### Films with (100) faces: density of states near the Fermi level and work function

Using SIESTA 5.4.2 at the PW91 level, we obtained the density of states near the Fermi level and work function of 17 films with (100) faces, as listed below. Prior to these calculations, all structures were relaxed with PBEsol.

```
crystal        crystal structure    film  DOS within 0.2 eV of the Fermi level (states/eV per atom)  work function (eV)
WMoO4(100)                  Cmmm  13.9 Å                                                      0.396                5.42
WSO(100)                    Cmmm   6.9 Å                                                      0.784                5.07
CoNiB2(100)                 C2/m  10.8 Å                                                      0.555                4.79
PtIrSiGe(100)             Pmn2_1   7.2 Å                                                      0.519                4.69
CoPtSi2(100)              Pmn2_1   6.8 Å                                                      0.557                4.68
NbIrSi(100)                 Pnma   9.6 Å                                                      0.499                4.61
WP2(100)                    C2/m   7.4 Å                                                      0.496                4.60
HfCo2Si2(100)             I4/mmm   3.7 Å                                                      0.872                4.48
NiPtSiGe(100)             Pmn2_1   5.3 Å                                                      0.444                4.47
CuAu3Sn4(100)               C2/m  10.8 Å                                                      0.468                4.19
V2Ga5(100)                P4/mbm   4.4 Å                                                      1.112                4.18
BaRh2AsP(100)               I4mm   5.9 Å                                                      0.685                3.54
WMo(100)                    Cmmm   9.4 Å                                                      0.959                3.46
Ta2NbC3(100)                C2/m  13.3 Å                                                      0.248                3.40
SrSnP(100)                P4/nmm   6.5 Å                                                      0.240                3.03
BaSrRuO4(100)               I4mm   5.8 Å                                                      1.016                2.85
CaGa(100)                   Cmcm   3.9 Å                                                      0.454                1.44
```

- WMoO4(100) shows the largest work function in the set, 5.42 eV, and CaGa(100) the smallest, 1.44 eV.
- Comparing the work function with the density of states near the Fermi level across the table reveals no clear trend.
- The work function hardly distinguishes HfCo2Si2(100) (4.48 eV) from NiPtSiGe(100) (4.47 eV), but the density of states near the Fermi level does, at 0.872 states/eV per atom and 0.444 states/eV per atom.